We calculated the degree of spin polarisation near the Fermi level, net spin moment per atom and density of states near the Fermi level of 9 crystals of space group P-6m2. The method was PBEsol, and the runs were done in SIESTA. The atoms were not relaxed in these runs. That step had been done before, with r2SCAN. Keep in mind that the mean atomic mass is not computed. It is fixed by the formula.

```json
[
  {"crystal": "Fe9Ni", "degree of spin polarisation (%)": 69.31, "net moment per atom (μB)": 2.411, "mean atomic mass (u)": 56.13, "DOS within 0.2 eV of the Fermi level (states/eV per atom)": 1.19},
  {"crystal": "Mn4AsC2Cl", "degree of spin polarisation (%)": 27.08, "net moment per atom (μB)": 1.190, "mean atomic mass (u)": 44.27, "DOS within 0.2 eV of the Fermi level (states/eV per atom)": 0.52},
  {"crystal": "Co4PtGe", "degree of spin polarisation (%)": 57.80, "net moment per atom (μB)": 0.956, "mean atomic mass (u)": 83.91, "DOS within 0.2 eV of the Fermi level (states/eV per atom)": 1.28},
  {"crystal": "Fe4AsC2Cl", "degree of spin polarisation (%)": 42.30, "net moment per atom (μB)": 0.644, "mean atomic mass (u)": 44.72, "DOS within 0.2 eV of the Fermi level (states/eV per atom)": 0.77},
  {"crystal": "CoCu2Sn", "degree of spin polarisation (%)": 68.38, "net moment per atom (μB)": 0.403, "mean atomic mass (u)": 76.18, "DOS within 0.2 eV of the Fermi level (states/eV per atom)": 1.42},
  {"crystal": "CoCu7", "degree of spin polarisation (%)": 52.34, "net moment per atom (μB)": 0.158, "mean atomic mass (u)": 62.97, "DOS within 0.2 eV of the Fermi level (states/eV per atom)": 0.75},
  {"crystal": "Co6WMo", "degree of spin polarisation (%)": 1.39, "net moment per atom (μB)": 0.155, "mean atomic mass (u)": 79.17, "DOS within 0.2 eV of the Fermi level (states/eV per atom)": 0.90},
  {"crystal": "NiAg9", "degree of spin polarisation (%)": 20.14, "net moment per atom (μB)": 0.032, "mean atomic mass (u)": 102.95, "DOS within 0.2 eV of the Fermi level (states/eV per atom)": 0.44},
  {"crystal": "NiCu9", "degree of spin polarisation (%)": 6.96, "net moment per atom (μB)": 0.016, "mean atomic mass (u)": 63.06, "DOS within 0.2 eV of the Fermi level (states/eV per atom)": 0.41}
]
```

Put the degree of spin polarisation near the Fermi level next to the net spin moment per atom. Where the degree of spin polarisation near the Fermi level is higher, the net spin moment per atom is mostly larger as well. CoCu2Sn and Mn4AsC2Cl break the pattern. The degree of spin polarisation near the Fermi level of CoCu2Sn is higher: 68.38 % against 27.08 %. But its net spin moment per atom is smaller: 0.403 μB against 1.190 μB. Take Fe9Ni and CoCu2Sn. The degree of spin polarisation near the Fermi level barely differs, 69.31 % versus 68.38 %. The net spin moment per atom does differ, 2.411 μB versus 0.403 μB. Fe9Ni has the highest degree of spin polarisation near the Fermi level here, 69.31 %. Co6WMo has the lowest, 1.39 %.